**Lattice parameter a and maximum atomic spin moment of crystals of space group Fm-3m that contain rhodium**

Below are the lattice parameter a and maximum atomic spin moment of 9 crystals of space group Fm-3m that contain rhodium. We calculated them with PBE, using VASP.

```json
[
  {"crystal": "Zr6In16Co6Rh", "a (Å)": 13.080, "max. spin moment of an atom (μB)": 0.00},
  {"crystal": "V6Ga16Co6Rh", "a (Å)": 11.729, "max. spin moment of an atom (μB)": 0.21},
  {"crystal": "Ni7RhRu8As8", "a (Å)": 11.337, "max. spin moment of an atom (μB)": 0.34},
  {"crystal": "Sc6Cr8Ga8Rh7", "a (Å)": 12.261, "max. spin moment of an atom (μB)": 0.53},
  {"crystal": "V6Ga16Rh7", "a (Å)": 12.131, "max. spin moment of an atom (μB)": 1.83},
  {"crystal": "V6Mn16Rh7", "a (Å)": 11.987, "max. spin moment of an atom (μB)": 3.10},
  {"crystal": "Fe3Rh20B6", "a (Å)": 11.298, "max. spin moment of an atom (μB)": 3.31},
  {"crystal": "Mn6Ga16Rh7", "a (Å)": 12.152, "max. spin moment of an atom (μB)": 3.38},
  {"crystal": "Mn11Rh3Ir", "a (Å)": 12.059, "max. spin moment of an atom (μB)": 3.42}
]
```

Of all the crystals here, Zr6In16Co6Rh has the largest lattice parameter a: 13.080 Å. At the other end sits Fe3Rh20B6, with 11.298 Å. Do not look for a pattern between lattice parameter a and maximum atomic spin moment here. The table shows none. V6Ga16Rh7 and Mn6Ga16Rh7 have almost the same lattice parameter a: 12.131 Å and 12.152 Å. Their maximum atomic spin moment differs clearly, 1.83 μB against 3.38 μB.